Crystals that contain manganese, computed maximum atomic spin moment and formation energy

Calculated values of maximum atomic spin moment and formation energy for 18 crystals that contain manganese follow. Method: PBEsol. Program: GPAW. The column of mean atomic mass comes from the chemical formula alone.

```
crystal               max. spin moment of an atom (μB)  formation energy (eV/atom)  mean atomic mass (u)
MnOsSn (P6_3/mmc)                                 2.93                       0.398                121.29
TaMn (Cmmm)                                       0.52                       0.052                117.94
CsMnSb (P4/nmm)                                   3.67                      -0.155                103.20
MnAg3 (Pmm2)                                      3.69                       0.231                 94.64
TaMnGa2 (Cmmm)                                    2.55                      -0.109                 93.83
MnSb (P6_3/mmc)                                   3.53                       0.394                 88.35
Mn2Cd3Ni (P4/mmm)                                 3.26                       0.252                 84.30
MnCo2Ni4Pt (I4/mmm)                               3.09                      -0.016                 75.33
Mn3Cu5Ag2 (P4/mmm)                                3.33                       0.216                 69.83
Mn3Ga (Pm-3n)                                     0.30                      -0.027                 58.63
MnFe2Co2Ni7 (P-4m2)                               2.88                      -0.056                 57.95
Mn3Ga2Co6Si (I4/mmm)                              2.70                      -0.314                 57.16
NaMnFeAs2 (Cmme)                                  1.79                      -0.235                 56.72
MnFe2Co (Imma)                                    2.48                       0.047                 56.39
MnFe14Co (Cmmm)                                   2.31                       0.017                 55.98
MnSnO3 (R3c)                                      4.24                      -1.514                 44.33
MnIn2FeO6 (P-6m2)                                 3.83                      -1.506                 43.64
MnZnO2 (P3m1)                                     4.26                      -1.258                 38.08
```

MnSnO3 sits at the bottom in formation energy with -1.514 eV/atom. MnOsSn sits at the top with 0.398 eV/atom. Where the mean atomic mass is higher, the formation energy is usually higher too. CsMnSb runs against this: its mean atomic mass is higher than that of Mn3Cu5Ag2 (103.20 u against 69.83 u), yet its formation energy is lower (-0.155 eV/atom against 0.216 eV/atom). The 3 crystals that contain oxygen have a mean formation energy of -1.426 eV/atom, the others one of 0.046 eV/atom.